Density and volume per atom of crystals that contain tungsten

Using VASP 6.6.1 with PBEsol, I obtained density and volume per atom for 17 crystals that contain tungsten. These are listed in the table.

```
crystal              density (g/cm³)  volume per atom (Å³)
Ba2NiWO6 (Fm-3m)               7.926                  12.8
BaWMoO6 (P312)                 6.232                  15.2
ZrW6 (Fmmm)                   17.368                  16.3
W2Si3Ge (Pm)                  10.549                  13.8
Ru2W3Si10 (C2/m)               8.674                  13.2
TiWB3 (Cmcm)                   9.515                   9.2
CuWO4 (P-1)                    7.808                  11.0
K2AgWI6 (Fm-3m)                5.188                  36.2
ZnWSe4 (Cc)                    6.981                  22.4
CuWPb2O6 (Fm-3m)              10.059                  12.5
WO3 (Pbcm)                     6.895                  14.0
Co4WMo (F-43m)                12.310                  11.6
Zr2V2ReW (C2/m)               10.781                  16.8
Ti2Ru3W (P4/mmm)              11.332                  14.2
Zr2HfTaNb4W4 (Pmm2)           12.363                  18.5
WSb2Se6 (Aea2)                 6.311                  26.3
WMo3C4 (P6_3/mmc)             10.471                  10.3
```

The largest value of density in this set, 17.368 g/cm³, is that of ZrW6. The smallest, 5.188 g/cm³, is that of K2AgWI6. In this table, knowing the density of a crystal tells me little about its volume per atom. To get the density in g/cm³, I take the mean atomic mass in u, divide it by the volume per atom in Å³ and multiply by 1.6605. A pair with similar density but distinct volume per atom is BaWMoO6 (6.232 g/cm³, 15.2 Å³) and WSb2Se6 (6.311 g/cm³, 26.3 Å³).